Below are 10 point defects in crystals that contain silicon. The columns give their density of states near the Fermi level, outward shift of the neighbours, maximum shift of a host atom and defect formation energy. These values come from PBE calculations in Quantum ESPRESSO 7.5.

| crystal | crystal structure | defect | DOS within 0.4 eV of the Fermi level (states/eV per atom) | mean outward shift of neighbours (Å) | max. shift of a host atom (Å) | defect formation energy (eV) |
|---|---|---|---|---|---|---|
| BaAlCdSi2 | P3m1 | Al vacancy, cell of 29 atoms | 0.36 | −0.79 | 2.77 | 0.33 |
| Si5Ge2C3 | P3m1 | Si-on-C antisite (site 2 of 3), cell of 30 atoms | 0.23 | 0.29 | 0.51 | 1.11 |
| Si4Ge3C | P-43m | C-on-Ge antisite, cell of 32 atoms | 0.11 | −0.37 | 0.37 | 0.82 |
| NbSiC2 | P6_3mc | Si-on-Nb antisite, cell of 32 atoms | 0.38 | −0.16 | 0.20 | −0.11 |
| W2SiGe | Pmm2 | W vacancy (next to 2 Ge and 4 Si), cell of 31 atoms | 0.47 | −0.11 | 0.16 | 1.88 |
| BaIn4Si3 | P4/mmm | In vacancy, cell of 31 atoms | 0.50 | 0.06 | 0.15 | 0.28 |
| LuSi2 | P6/mmm | Lu vacancy, cell of 35 atoms | 0.47 | −0.08 | 0.11 | 1.36 |
| Si2Ge3C3 | P3m1 | Ge-on-Si antisite (site 1 of 2), cell of 32 atoms | 0.13 | 0.05 | 0.06 | 0.70 |
| Al2Si | CdI2 type | Al-on-Si antisite, cell of 27 atoms | 0.42 | −0.01 | 0.06 | −0.11 |
| Si2Ge5Sn | R3m | Si-on-Ge antisite (site 4 of 5), cell of 32 atoms | 0.08 | −0.04 | 0.05 | 0.07 |

- The highest density of states near the Fermi level belongs to the In vacancy in BaIn4Si3, with 0.50 states/eV per atom. The lowest belongs to the Si-on-Ge antisite in Si2Ge5Sn, with 0.08 states/eV per atom.
- No clear link between the defect formation energy and the density of states near the Fermi level appears in this table.
- 5 crystals contain germanium. Their mean density of states near the Fermi level is 0.20 states/eV per atom. The mean for the others is 0.43 states/eV per atom.